# The density and lattice parameter a of crystals of space group Pm-3m

For 6 crystals of space group Pm-3m, the density and lattice parameter a were calculated with EAM using LAMMPS, and the results are gathered in the following table. The column of mean atomic masses stands apart from the rest, as these values follow from the formula rather than from the calculations.

\begin{tabular}{lrrr}
\hline
crystal & mean atomic mass (u) & density (g/cm³) & a (Å) \\
\hline
CoW15 & 176 & 18.62 & 6.3097 \\
CoMo15 & 94 & 10.05 & 6.2779 \\
Fe14CoPd & 59 & 8.32 & 5.7403 \\
Al8CoNi3 & 38 & 4.18 & 5.6351 \\
Al8Co3Ni & 38 & 4.20 & 5.6304 \\
CoNi3Cu8 & 62 & 7.30 & 5.5306 \\
\hline
\end{tabular}

On the whole, crystals with a higher density also tend to have a higher mean atomic mass, although the tendency is not without exceptions. Fe14CoPd runs against this tendency: its density of 8.32 g/cm³ is higher than that of CoNi3Cu8 (7.30 g/cm³), yet its mean atomic mass, 59 u, is lower than the 62 u found for CoNi3Cu8. The lower density of CoNi3Cu8 compared with Fe14CoPd, despite its heavier atoms, follows from the volume per atom, which is 14.1 Å³ for CoNi3Cu8 and only 11.8 Å³ for Fe14CoPd. Of all the crystals listed, CoW15 shows the highest density (18.62 g/cm³), while the lowest density belongs to Al8CoNi3 (4.18 g/cm³). Taken as a group, the 3 crystals that contain nickel show a mean density of 5.23 g/cm³, compared with 12.33 g/cm³ for the others.